### Lattice parameter a and effective hole mass of crystals of space group P4/mmm that contain bromine

Each row gives lattice parameter a and effective hole mass for one of 8 crystals of space group P4/mmm that contain bromine. The numbers were calculated with PBE, using Quantum ESPRESSO.

\begin{tabular}{lrr}
\hline
crystal & a (Å) & hole mass (mₑ) \\
\hline
CsPbBrCl2 & 5.7280 & 0.210 \\
CsTlIBr & 5.2611 & 0.608 \\
SrMgBr4 & 5.0317 & 0.833 \\
Cs6IBrO2 & 5.9014 & 0.975 \\
RbKIBr & 4.9996 & 1.285 \\
K6IBrO2 & 5.3049 & 1.291 \\
Na6IBrO2 & 4.6812 & 1.370 \\
K2BrCl & 4.6316 & 1.534 \\
\hline
\end{tabular}

K2BrCl has the largest effective hole mass here (1.534 mₑ). CsPbBrCl2 has the smallest (0.210 mₑ). A larger effective hole mass mostly goes with a smaller lattice parameter a here. Compare Cs6IBrO2 (effective hole mass 0.975 mₑ, lattice parameter a 5.9014 Å) with CsTlIBr (effective hole mass 0.608 mₑ, lattice parameter a 5.2611 Å). Here the crystal with the larger effective hole mass has the larger lattice parameter a. The 3 crystals that contain caesium have a mean effective hole mass of 0.598 mₑ. The others average 1.263 mₑ.